Using the unnamed code with r2SCAN+D4, we obtained the distance to the site's neighbours, maximum gap near the Fermi level, substitution energy and change in volume per atom of 13 point defects in crystals that contain sulfur, listed in the table below.

| crystal | crystal structure | defect | mean distance to neighbours (Å) | max. gap near the Fermi level (eV) | substitution energy (eV) | change in volume (%) |
|---|---|---|---|---|---|---|
| CuInS2 | I-42d | Se-doped, cell of 32 atoms | 2.684 | 0.66 | 2.44 | 2.491 |
| Zn7TeSe2S4 | R3m | Ga-doped, cell of 42 atoms | 2.546 | 0.48 | 1.80 | 1.032 |
| LiAuS | Fddd | Zn-doped, cell of 24 atoms | 2.371 | 1.60 | 3.00 | -0.469 |
| Zn2In2S5 | R3m | Se-doped, cell of 36 atoms | 2.335 | 0.38 | 0.42 | 0.637 |
| Ga2S3 | Cc | Sb-doped, cell of 40 atoms | 2.585 | 1.26 | 2.56 | 2.020 |
| Ag3AsS4 | Pmn2_1 | Te-doped, cell of 32 atoms | 2.718 | 0.71 | 0.65 | 2.610 |
| In2SeS2 | I4_1md | Po-doped, cell of 40 atoms | 2.878 | 1.90 | 1.02 | 2.131 |
| SiS2 | I-42d | In-doped, cell of 48 atoms | 2.447 | 3.29 | 1.89 | 1.296 |
| GaS | R-3m | As-doped, +2.4% biaxial strain in the (0001) plane, cell of 64 atoms | 2.410 | 1.13 | 1.72 | -0.657 |
| In2S3 | R-3c | Te-doped, cell of 40 atoms | 2.828 | 0.82 | 1.33 | 1.814 |
| Zn3Cd2Se4S | R3m | In-doped, cell of 40 atoms | 2.601 | 1.07 | 1.24 | 0.956 |
| Ag3SO4F | P-43m | Na-doped, cell of 36 atoms | 2.373 | 1.33 | -3.46 | -0.740 |
| BaAl2Se2S2 | Cccm | As-doped, cell of 28 atoms | 2.443 | 2.19 | 3.09 | 0.794 |

The change in volume per atom spans from -0.740 % for Na-doped Ag3SO4F to 2.610 % for Te-doped Ag3AsS4. The table shows a tendency for the distance to the site's neighbours to rise along with the change in volume per atom. Compare Se-doped CuInS2 and Te-doped In2S3: the change in volume per atom is 2.491 % for Se-doped CuInS2 and 1.814 % for Te-doped In2S3, while the distance to the site's neighbours is 2.684 Å and 2.828 Å. Against the tendency, the distance to the site's neighbours of Se-doped CuInS2 is smaller. Among the 4 crystals that contain indium, the change in volume per atom averages 1.768 %. Outside this group the average is 0.760 %. All defects are treated as neutral. Their energies refer to exchange of atoms with the pure elements.